Density, band gap and volume per atom of crystals of four elements

The values of density, band gap and volume per atom below were calculated, not measured. They cover 10 crystals of four elements and were obtained with r2SCAN+D3(BJ) in GPAW.

| crystal | structure | density (g/cm³) | band gap (eV) | volume per atom (Å³) |
|---|---|---|---|---|
| TaW3SeS7 | P3m1 | 7.7 | 0.000 | 18.6 |
| TaNbTe2Se2 | P3m1 | 7.7 | 0.000 | 24.6 |
| NbWSe2S2 | Pm | 6.9 | 0.000 | 19.9 |
| TaW2MoS8 | P3m1 | 6.8 | 0.000 | 18.3 |
| NbInTe2Se2 | P-6m2 | 6.7 | 0.000 | 25.5 |
| Y2Bi2Te3Se3 | Cm | 6.5 | 1.250 | 31.2 |
| GaInSeS | R3m | 4.8 | 1.315 | 25.3 |
| CuAsPCl | P3m1 | 4.6 | 0.541 | 18.6 |
| Ca2H2BrCl | P4mm | 3.1 | 4.442 | 17.7 |
| K2CaH2Br2 | P4/mmm | 2.3 | 4.021 | 28.3 |

The 6 crystals that contain selenium have a mean band gap of 0.427 eV. The others average 2.251 eV. As a tendency, a higher density goes with a smaller band gap. One exception involves Y2Bi2Te3Se3 and CuAsPCl. Of the two, Y2Bi2Te3Se3 has the higher density, 6.5 g/cm³ to 4.6 g/cm³. Its band gap, at 1.250 eV, is larger than the 0.541 eV of CuAsPCl.